Below, 16 crystals of two elements are listed together with their maximum zone-centre phonon frequency without LO shift, formation energy, mean nearest-neighbour distance and minimum optical phonon frequency, which were obtained from PET-OMat-S calculations in UPET.

| crystal | max. phonon at Γ, no LO shift (cm⁻¹) | formation energy (eV/atom) | mean nearest-neighbour distance (Å) | min. optical phonon at Γ (cm⁻¹) |
|---|---|---|---|---|
| GePb2 (P-3m1) | 163.9 | 0.28 | 2.781 | 19.0 |
| LiPd (WC type) | 380.4 | −0.44 | 2.638 | 175.7 |
| MgAl2 (CdI2 type) | 266.2 | 0.04 | 2.885 | 121.9 |
| LuPd2 (I4/mmm) | 144.5 | −0.84 | 2.886 | 102.5 |
| Ti2Ni (I4/mcm) | 305.8 | −0.28 | 2.528 | 119.4 |
| Al3Ru2 (P-3m1) | 358.0 | −0.42 | 2.515 | 150.2 |
| YP6 (Pm-3m) | 542.8 | 0.84 | 2.334 | −173.5 |
| Fe7Ni (C2/m) | 303.6 | 0.01 | 2.457 | 89.6 |
| Si5Sn2 (Imma) | 496.5 | 0.11 | 2.446 | 11.4 |
| Al2S3 (R-3c) | 392.0 | −1.02 | 2.396 | 162.3 |
| AlNi3 (Fm-3m) | 322.1 | −0.38 | 2.448 | 185.8 |
| Ni2Ag3 (C2/m) | 236.1 | 0.18 | 2.568 | 91.1 |
| CoIr (Pm) | 256.2 | 0.05 | 2.550 | 84.4 |
| CoRu7 (Im-3m) | 209.4 | 0.58 | 2.626 | −251.2 |
| RhTe2 (CdI2 type) | 183.8 | −0.40 | 2.666 | 103.8 |
| Mg2Nb (Fddd) | 290.7 | 0.45 | 2.814 | −108.2 |

Of all entries, YP6 has the highest formation energy, at 0.84 eV/atom, while Al2S3 has the lowest, at −1.02 eV/atom. A tendency is seen for the formation energy to fall as the minimum optical phonon frequency rises: a higher minimum optical phonon frequency mostly goes with a lower formation energy. An exception is found in AlNi3 and LuPd2: the minimum optical phonon frequency of AlNi3 is higher (185.8 cm⁻¹ against 102.5 cm⁻¹), yet its formation energy is higher (−0.38 eV/atom against −0.84 eV/atom). Negative values in the phonon table denote imaginary frequencies, which indicate that the structure is not stable in this form.